**Band gaps of crystals that contain vanadium**

Using PySCF 2.15.1 and WC, the band gaps were calculated for 6 crystals that contain vanadium. The results are tabulated below. Before these calculations, all structures were relaxed with PBEsol. Unlike the other columns, the mean atomic mass is obtained from the formula rather than from the calculations.

| crystal | structure | band gap (eV) | mean atomic mass (u) |
|---|---|---|---|
| VIn2PO8 | Amm2 | 2.693 | 36.63 |
| V3Ir | Pm-3n | 0.000 | 86.26 |
| VInO4 | Cmcm | 3.061 | 38.29 |
| VCrBi2 | P-3m1 | 0.000 | 130.22 |
| V3Ga | Pm-3n | 0.000 | 55.64 |
| VCoSi | half-Heusler | 0.543 | 45.99 |

In general, the mean atomic mass falls as the band gap rises, though not in every case. One departure concerns VInO4 and VIn2PO8. The band gap is 3.061 eV for VInO4 and 2.693 eV for VIn2PO8, while the mean atomic mass is 38.29 u and 36.63 u respectively, so the mean atomic mass of VInO4 is higher despite the larger band gap.